### Crystals of space group C2/m: formation energy, density, effective electron mass and mean nearest-neighbour distance

The data cover 8 crystals of space group C2/m. Their formation energy, density, effective electron mass and mean nearest-neighbour distance were computed in VASP 6.6.1 at the r2SCAN level.

| crystal | formation energy (eV/atom) | density (g/cm³) | electron mass (mₑ) | mean nearest-neighbour distance (Å) |
|---|---|---|---|---|
| Cd3SiGe2N6 | 0.079 | 7.69 | 0.2 | 2.084 |
| Cs2AgAuO2 | -0.911 | 5.49 | 0.9 | 2.354 |
| Ba2Cu3AgO4 | -1.475 | 6.22 | 0.4 | 2.003 |
| GaSbO4 | -1.722 | 5.68 | 0.3 | 1.903 |
| YSc6InN8 | -1.864 | 5.04 | 0.3 | 2.248 |
| Cs3Mg3Br7Cl2 | -2.058 | 3.85 | 0.4 | 2.830 |
| MgZnSiO4 | -2.606 | 4.11 | 0.4 | 1.770 |
| Mg6CdHgF16 | -3.378 | 4.41 | 1.0 | 1.997 |

The largest value of the density is 7.69 g/cm³, for Cd3SiGe2N6. The smallest is 3.85 g/cm³, for Cs3Mg3Br7Cl2. As a rule, a higher density comes with a higher formation energy. The trend is clear but not strict. Mg6CdHgF16 and Cs3Mg3Br7Cl2 form an exception. The density of Mg6CdHgF16 is 4.41 g/cm³, against 3.85 g/cm³ for Cs3Mg3Br7Cl2. The formation energy of Mg6CdHgF16 is -3.378 eV/atom, which is lower than the -2.058 eV/atom of Cs3Mg3Br7Cl2.